# Calculated phonon-limited hole mobility at 300 K and c-axis lattice thermal conductivity at 300 K of crystals that contain arsenic

The values below are calculated with PBEsol in Quantum ESPRESSO and cover the phonon-limited hole mobility at 300 K and c-axis lattice thermal conductivity at 300 K of 6 crystals that contain arsenic. The mobility also draws on other calculations: HSE06 bands from VASP, and GGA electron–phonon couplings from Quantum ESPRESSO.

| crystal | hole mobility at 300 K (cm²/(V s)) | c-axis lattice thermal conductivity at 300 K (W/(m K)) |
|---|---|---|
| Al2AsP (P-4m2) | 149.6 | 47.7 |
| AlAs (wurtzite) | 237.7 | 61.9 |
| AlInAs2 (P-4m2) | 331.4 | 16.4 |
| AlBAs2 (R3m) | 636.7 | 49.4 |
| AlBAs2 (P-4m2) | 837.4 | 64.8 |
| B2SbAs (R3m) | 3130.1 | 190.8 |

B2SbAs has the highest c-axis lattice thermal conductivity at 300 K in the table (190.8 W/(m K)), and AlInAs2 has the lowest c-axis lattice thermal conductivity at 300 K (16.4 W/(m K)). Crystals with a higher c-axis lattice thermal conductivity at 300 K tend to have a higher phonon-limited hole mobility at 300 K as well, although the trend is not strict. Compared with AlInAs2, Al2AsP has a higher c-axis lattice thermal conductivity at 300 K (47.7 W/(m K) against 16.4 W/(m K)) but a lower phonon-limited hole mobility at 300 K (149.6 cm²/(V s) against 331.4 cm²/(V s)), contrary to the trend. Separating the 3 crystals that contain boron from the rest gives mean values of c-axis lattice thermal conductivity at 300 K of 101.7 W/(m K) and 42.0 W/(m K), respectively.